## Data set: Poisson's ratio, transverse speed of sound and density of crystals of space group Imm2

For 15 crystals of space group Imm2, we report the Poisson's ratio, transverse speed of sound and density as obtained from calculations with SevenNet-l3i5, run in SevenNet.

| crystal | Poisson's ratio | transverse speed of sound (km/s) | density (g/cm³) |
|---|---|---|---|
| CdHg4Se5 | 0.367 | 1.34 | 7.079 |
| CdHg4S5 | 0.371 | 1.47 | 6.623 |
| Ge7Sn3 | 0.349 | 1.85 | 5.328 |
| Ge9Pb | 0.328 | 1.94 | 5.617 |
| YNbO4 | 0.414 | 2.40 | 3.006 |
| Co3Pd | 0.350 | 2.48 | 9.554 |
| FeCoNi | 0.361 | 2.77 | 8.779 |
| Ta4Si7Ge | 0.339 | 3.04 | 9.348 |
| W4Si7Ge | 0.305 | 3.12 | 9.983 |
| AlGaInP3 | 0.264 | 3.17 | 3.720 |
| SrCaNb2O6 | 0.355 | 3.20 | 5.154 |
| CuSi2P3 | 0.311 | 3.40 | 3.298 |
| TaNb5As2P4 | 0.283 | 3.48 | 7.583 |
| MoSi2C3 | 0.365 | 4.02 | 4.635 |
| HfSiGeSnO8 | 0.280 | 4.07 | 6.789 |

The density is highest for W4Si7Ge, with 9.983 g/cm³, and lowest for YNbO4, with 3.006 g/cm³. The densities do not follow the Poisson's ratios in any clear way across this set. A close match in Poisson's ratio does not imply a close match in density, as the comparison of Co3Pd and SrCaNb2O6 shows: their Poisson's ratios are 0.350 and 0.355, their densities 9.554 g/cm³ and 5.154 g/cm³.